The band gap on the k-point mesh and maximum atomic spin moment in this table come from PBE+U calculations in VASP and cover 6 crystals of space group Cmce. Gaps under 0.1 eV are given as zero. Mean atomic masses are not from the calculations but from the formulas.

| crystal | gap on the k-point mesh (eV) | max. spin moment of an atom (μB) | mean atomic mass (u) |
|---|---|---|---|
| V2Zn2CrO8 | 0.00 | 3.06 | 31.7 |
| Ni3As2O8 | 2.26 | 1.79 | 34.9 |
| Ti2Mn2FeO8 | 0.00 | 4.30 | 30.0 |
| Ca2FeF6 | 4.12 | 3.79 | 27.8 |
| Sr4Ni2O7 | 0.39 | 1.31 | 44.6 |
| KBaNiO3 | 1.98 | 1.97 | 47.2 |

In this set, maximum atomic spin moment and band gap on the k-point mesh do not seem to be related in any clear way.